## Heat capacity at 300 K, transverse speed of sound and linear thermal expansion coefficient at 300 K of crystals that contain sodium

Below are the heat capacity at 300 K, transverse speed of sound and linear thermal expansion coefficient at 300 K of 6 crystals that contain sodium. They were calculated with PBE. The program was VASP.

| crystal | structure | isobaric heat capacity at 300 K (J/(K·mol of atoms)) | transverse speed of sound (km/s) | linear thermal expansion at 300 K (×10⁻⁶/K) |
|---|---|---|---|---|
| NaBr | rock salt | 26.12 | 1.924 | 44.81 |
| NaF | rock salt | 23.83 | 3.343 | 33.40 |
| KNa3Cl4 | Pm-3m | 26.24 | 2.497 | 48.10 |
| Na2S | antifluorite | 24.32 | 3.153 | 26.34 |
| Na2O | antifluorite | 23.27 | 3.594 | 27.88 |
| NaI | rock salt | 26.50 | 1.543 | 47.30 |

Among these crystals, the transverse speed of sound is highest for Na2O (3.594 km/s). It is lowest for NaI (1.543 km/s). The table shows a tendency. The heat capacity at 300 K mostly falls as the transverse speed of sound grows. KNa3Cl4 and NaBr form an exception. KNa3Cl4 has the higher transverse speed of sound of the two, with 2.497 km/s against 1.924 km/s. Its heat capacity at 300 K, however, is higher, with 26.24 J/(K·mol of atoms) against 26.12 J/(K·mol of atoms).